### Summary of band gaps for crystals that contain lithium

For 7 crystals that contain lithium we calculated the band gaps with HLE16, running VASP 6.6.1, and the results are summarised below. Relaxation of the structures had been done with HSE06 ahead of these runs. The mean atomic mass column is derived from the formula and is not a result of the runs.

| crystal | structure | mean atomic mass (u) | band gap (eV) |
|---|---|---|---|
| Li2LaAlO4 | C2/m | 30 | 2.205 |
| Na2LiSb | Heusler | 44 | 0.944 |
| Na5LiSb2 | P4/mmm | 46 | 0.845 |
| Li6PClO5 | F-43m | 14 | 7.000 |
| Li6PIO5 | F-43m | 22 | 6.664 |
| Li3Sb | Fm-3m | 36 | 1.140 |
| NaLi2Sb | Heusler | 40 | 1.397 |

Crystals with a larger band gap tend to have a lower mean atomic mass. The tendency does not hold for NaLi2Sb against Li3Sb: the band gap is larger for NaLi2Sb (1.397 eV against 1.140 eV), whereas its mean atomic mass is higher (40 u against 36 u).